The following table holds calculated values. It gives the mean nearest-neighbour distance, density and formation energy for 11 crystals that contain carbon. The calculations used rev-vdW-DF2 in VASP.

```
crystal      structure  mean nearest-neighbour distance (Å)  density (g/cm³)  formation energy (eV/atom)
GaMo2C        P6_3/mmc                                2.273            8.581                       -0.17
Si5Ge3Sn3C5       P3m1                                2.085            4.895                        0.40
SiSn4C3           P3m1                                2.199            6.207                        0.91
Zr4C3N           Pm-3m                                2.333            6.779                       -1.27
Zr3VC4           Pm-3m                                2.292            6.428                       -0.72
Te3SeC              Cm                                2.423            6.144                        0.68
SiGe6C3            R3m                                2.067            5.162                        0.36
ZrSi4Ge2C3         R3m                                2.108            4.452                        0.04
SiP2C           Pmn2_1                                1.901            2.877                        0.37
HfTiC              R3m                                2.169            9.069                       -0.69
SiC11            P-6m2                                1.502            2.219                        0.57
```

Crystals with a higher density mostly have a larger mean nearest-neighbour distance as well. HfTiC and Te3SeC form an exception. HfTiC has the higher density of the two, with 9.069 g/cm³ against 6.144 g/cm³. Its mean nearest-neighbour distance, however, is smaller, with 2.169 Å against 2.423 Å. Among these crystals, the mean nearest-neighbour distance is largest for Te3SeC (2.423 Å). It is smallest for SiC11 (1.502 Å).